# Crystals with the cubic perovskite structure: calculated shear modulus and lattice parameter a

The following table gives shear modulus and lattice parameter a for 8 crystals with the cubic perovskite structure. The values were obtained with MACE-MPA-0, as implemented in MACE.

```
crystal	shear modulus (GPa)	a (Å)
CsNbO3	100	4.180
CaNbO3	66	4.038
ZrSnO3	58	4.188
ZrCdO3	45	4.154
CsMnF3	31	4.408
RbMnF3	31	4.331
KMnF3	30	4.277
NaMnF3	26	4.210
```

In this set, NaMnF3 has the lowest shear modulus, 26 GPa, and CsNbO3 the highest, 100 GPa. As a tendency, the lattice parameter a is smaller for the crystals with a higher shear modulus. CsMnF3 does not follow this tendency: its shear modulus is higher than that of NaMnF3 (31 GPa compared with 26 GPa), yet its lattice parameter a is larger (4.408 Å compared with 4.210 Å). Of the crystals in the table, 4 contain oxygen. Their mean shear modulus is 67 GPa, while the others average 30 GPa.